Here we compare 17 crystals that contain tungsten by their mean nearest-neighbour distance and Debye temperature. The values are not measured but calculated, with PET-OMAD-S in UPET.

```
crystal      structure  mean nearest-neighbour distance (Å)  elastic Debye temperature (K)
TaNbW2           F-43m                                 2.78                            269
TiTaW2            Pmmm                                 2.75                            235
Nb3W2             Fmmm                                 2.74                            278
Ta2WMo2           Fmmm                                 2.72                            290
TiW2            I4/mmm                                 2.70                            282
Ta2W2Si5Ge3         Pm                                 2.65                            485
WSiAs           P4/nmm                                 2.56                            361
Ni4W              I4/m                                 2.51                            420
Ti3WSi4             Pm                                 2.46                            546
MgWS4             P2/c                                 2.32                            250
WMoS6           P4/mmm                                 2.32                            336
WMoSiC            Pmm2                                 2.27                            405
Ta2WMoN4          P3m1                                 2.17                            603
Ti2WN3          I4/mmm                                 2.10                            574
Ta4NbWC2N4        Imm2                                 2.08                            534
Mg6WSO12           R-3                                 1.86                            632
WMoO6             Amm2                                 1.79                            446
```

Crystals with a higher Debye temperature mostly have a smaller mean nearest-neighbour distance. An exception is Ta2W2Si5Ge3: its Debye temperature is higher than that of MgWS4 (485 K against 250 K), yet its mean nearest-neighbour distance is larger (2.65 Å against 2.32 Å). Of all the crystals listed, Mg6WSO12 has the highest Debye temperature (632 K) and TiTaW2 the lowest (235 K). Averaged over the 3 crystals that contain nitrogen, the Debye temperature is 570 K. Over the remaining crystals it is 374 K.